Table of density and formation energy for crystals that contain niobium

The following table gives the density and formation energy of 10 crystals that contain niobium. The values are results of PET-MAD-S 1.6 calculations carried out in UPET 0.3.1. The mean atomic mass is not a calculated result. It follows directly from the chemical formula.

```
crystal,structure,density (g/cm³),mean atomic mass (u),formation energy (eV/atom)
Ca4NbSbS8,C2/m,3.1,45.1,-1.5166
NbSi2,P6_222,5.7,49.7,-0.5341
TiNbN2,P4/mmm,6.9,42.2,-1.5602
NbTlSi2,P6_3mc,7.4,88.4,0.3120
NbGe2,I4/mmm,8.1,79.4,-0.2169
Hf2Ti2NbC5,Imm2,8.9,60.6,-1.0106
ZrTaNbN3,C2/c,10.0,67.9,-1.3859
HfNb3WC5,R3m,10.3,70.1,-0.6156
Ta2NbMo2C5,I4/mmm,10.8,70.7,-0.3889
NbW7,P-4m2,17.4,172.5,0.0881
```

On the whole, the mean atomic mass is higher where the formation energy is higher. A departure from this is found for NbSi2 and ZrTaNbN3. Although the formation energy of NbSi2 is higher (-0.5341 eV/atom versus -1.3859 eV/atom), its mean atomic mass is lower (49.7 u versus 67.9 u). The highest formation energy belongs to NbTlSi2 (0.3120 eV/atom) and the lowest to TiNbN2 (-1.5602 eV/atom).

Calculations such as these leave open whether all of the crystals can be produced. Some exist only on paper.